The table lists the minimum direct gap and ionisation energy of 12 films with (11-20) faces, calculated with HSE06@PBE in GPAW 26.7.0. The calculations start from structures relaxed earlier with LDA.

| crystal | crystal structure | film | minimum direct gap (eV) | ionisation energy (eV) |
|---|---|---|---|---|
| Li3Sb(11-20) | P6_3/mmc | 6.8 Å | 1.415 | 4.522 |
| SiGe3(11-20) | R3m | 9.8 Å, H-capped | 1.605 | 4.731 |
| Pb3TeSeS(11-20) | P3m1 | 4.3 Å | 2.081 | 5.067 |
| YAgSe2(11-20) | P3m1 | 8.3 Å | 2.780 | 5.769 |
| ZnTe(11-20) | wurtzite | 8.5 Å | 3.092 | 5.799 |
| MgCdTe2(11-20) | P3m1 | 4.5 Å | 3.387 | 6.240 |
| GaAlN2(11-20) | P3m1 | 7.8 Å | 3.489 | 6.501 |
| Mg2SeS(11-20) | R3m | 10.1 Å | 3.946 | 6.831 |
| LiNbO3(11-20) | R3c | 7.6 Å | 4.645 | 8.280 |
| Na2BrCl(11-20) | R-3m | 8.0 Å | 5.227 | 6.976 |
| CaZrO3(11-20) | P3m1 | 3.5 Å | 5.275 | 6.676 |
| CaHfO2F2(11-20) | R3m | 5.5 Å | 6.192 | 8.225 |

No crystal in the table exceeds the ionisation energy of LiNbO3(11-20) (8.280 eV), and none falls below that of Li3Sb(11-20) (4.522 eV). On the whole, the ionisation energy rises with the minimum direct gap, though not in every case. An exception is CaZrO3(11-20): its minimum direct gap is larger than that of LiNbO3(11-20) (5.275 eV against 4.645 eV), yet its ionisation energy is lower (6.676 eV against 8.280 eV). The mean ionisation energy is 7.727 eV for the 3 crystals that contain oxygen and 5.826 eV for all others.